**Calculated substitution energy, change in volume per atom and distance to the site's neighbours of zirconium-doped crystals**

We calculated the substitution energy, change in volume per atom and distance to the site's neighbours of 9 zirconium-doped crystals. The method was PET-MAD-S 1.6+D3(BJ), and the program was UPET. The results are in the table.

```
crystal       crystal structure                      defect  substitution energy (eV)  change in volume (%)  mean distance to neighbours (Å)
HfIN                       R-3m  Zr-doped, cell of 24 atoms                     -0.03                  0.29                             2.18
HfSnS4                     P3m1  Zr-doped, cell of 24 atoms                      0.01                  0.08                             2.56
TaNb3Sb4                     Cm  Zr-doped, cell of 32 atoms                     -1.15                  0.97                             2.85
TiS3                     P2_1/m  Zr-doped, cell of 32 atoms                     -0.99                  1.77                             2.61
Y3Al2GaIn2N8                 Cm  Zr-doped, cell of 32 atoms                     -0.65                 -1.82                             2.23
NbS3                        P-1  Zr-doped, cell of 32 atoms                     -1.73                  0.56                             2.61
HfS2                  CdI2 type  Zr-doped, cell of 27 atoms                      0.02                  0.16                             2.56
Sc3Zn2InO8                   Cm  Zr-doped, cell of 28 atoms                      0.98                  1.24                             2.02
Sc3AlN4                  I4/mmm  Zr-doped, cell of 32 atoms                      0.41                  0.78                             2.22
```

The distance to the site's neighbours ranged from 2.02 Å for Zr-doped Sc3Zn2InO8 to 2.85 Å for Zr-doped TaNb3Sb4. Substitution energy and distance to the site's neighbours tended to move in opposite directions. A higher substitution energy usually came with a smaller distance to the site's neighbours. The tendency failed for Zr-doped HfS2 and Zr-doped HfIN. Zr-doped HfS2 had a higher substitution energy (0.02 eV against -0.03 eV). But its distance to the site's neighbours of 2.56 Å was larger than the 2.18 Å of Zr-doped HfIN.

All defects were neutral. Atoms were exchanged with the pure elements to get the energies.